The table lists density, shear modulus and Debye temperature for 7 crystals of four elements, all calculated with PBEsol in the unnamed plane-wave code. Calculations of this kind do not show whether all of these crystals can be made, and some of them exist only on paper.

| crystal | density (g/cm³) | shear modulus (GPa) | elastic Debye temperature (K) |
|---|---|---|---|
| Li2In2SeS3 (C2) | 3.75 | 15.5 | 238 |
| In7Sb2As4P (R3m) | 5.53 | 23.4 | 221 |
| MgZn3Cd2O6 (Cm) | 5.72 | 29.7 | 325 |
| GeSn2TeSe3 (Cm) | 6.10 | 15.7 | 181 |
| Ba2InSbO6 (P4/mmm) | 7.04 | 79.0 | 456 |
| Ta2Zn3CdN6 (C2) | 8.78 | 39.1 | 309 |
| TiIr2WO8 (Immm) | 9.60 | 80.1 | 439 |

Where the shear modulus was higher, the Debye temperature was mostly higher too. The comparison of In7Sb2As4P with Li2In2SeS3 ran the other way. With 23.4 GPa against 15.5 GPa, In7Sb2As4P had the higher shear modulus, yet its Debye temperature of 221 K was lower than the 238 K of Li2In2SeS3.